What follows are calculated band gap, density and volume per atom for 9 crystals of space group Pmn2_1 that contain oxygen. I did the calculations in GPAW 26.7.0 at the PBE level.

```
crystal	band gap (eV)	density (g/cm³)	volume per atom (Å³)
TiCO4	0.745	2.521	13.600
ZnGeO2	1.762	5.149	13.708
TiSiO4	1.674	4.117	9.408
TiSnO4	1.765	5.507	11.587
CdSO4	3.068	4.432	13.018
TiGeO4	1.559	4.983	10.246
TiTaO4	0.000	7.062	11.476
ZrGeO4	1.768	5.546	11.370
TiNbO4	0.000	5.002	11.329
```

The spread in density is set by TiTaO4, at 7.062 g/cm³, and TiCO4, at 2.521 g/cm³. I looked for a trend between density and volume per atom, but the values look scattered. If you take the mean atomic mass in u and divide by the volume per atom in Å³, then multiply by 1.6605, you get the density in g/cm³. The volumes here are from PBE, which usually overestimates them slightly and so underestimates the densities.